The table below lists the band gap and maximum atomic spin moment of 7 crystals of space group Pnma that contain oxygen, all calculated with r2SCAN in VASP. The crystal structures used here had already been relaxed with PBEsol, which is a different method.

| crystal | band gap (eV) | max. spin moment of an atom (μB) |
|---|---|---|
| VO2 | 0.0 | 1.096 |
| VAlO3 | 1.0 | 1.917 |
| LiMnPO4 | 3.1 | 4.574 |
| GdScO3 | 4.4 | 6.754 |
| CrNiO4 | 1.0 | 1.580 |
| YVO3 | 0.0 | 1.824 |
| LiFePO4 | 1.1 | 3.663 |

As a rule, crystals with a larger band gap also have a larger maximum atomic spin moment, though there are exceptions. Compare CrNiO4 with YVO3. Although CrNiO4 has the larger band gap of the two (1.0 eV and 0.0 eV), its maximum atomic spin moment of 1.580 μB is smaller than the 1.824 μB of YVO3. The 3 crystals that contain vanadium have a mean maximum atomic spin moment of 1.612 μB, while the rest have a mean of 4.143 μB.